Films that contain cobalt: calculated mean nearest-neighbour distance and surface energy

The table below lists the calculated mean nearest-neighbour distance and surface energy of 10 films that contain cobalt. All values were obtained with PET-OMat-S in UPET 0.3.1.

| crystal | crystal structure | film | mean nearest-neighbour distance (Å) | surface energy (J/m²) |
|---|---|---|---|---|
| CoNiIrSi6(11-20) | P3m1 | 3.9 Å | 2.30 | 1.34 |
| CoNiSiGe(010) | Pmn2_1 | 5.3 Å | 2.34 | 1.80 |
| TaCo3(111) | Cu3Au type | 4.1 Å | 2.47 | 2.35 |
| Al4Co3(010) | Cm | 6.8 Å | 2.38 | 2.02 |
| YCoIrSi2(100) | I-4m2 | 4.0 Å | 2.38 | 1.92 |
| CoSn(10-10) | P6/mmm | 10.5 Å | 2.57 | 1.30 |
| CoNiPt2(110) | Pmmm | 8.6 Å | 2.60 | 1.70 |
| Fe3CoNiPt(110) | P4mm | 5.6 Å | 2.45 | 2.23 |
| Ga3Co(100) | P4_2/mnm | 9.3 Å | 2.40 | 1.40 |
| Co5Pt(001) | P2/m | 6.1 Å | 2.49 | 2.30 |

Among these crystals, TaCo3(111) has the highest surface energy at 2.35 J/m², while CoSn(10-10) has the lowest at 1.30 J/m². The surface energy does not follow the mean nearest-neighbour distance in any evident way across this set.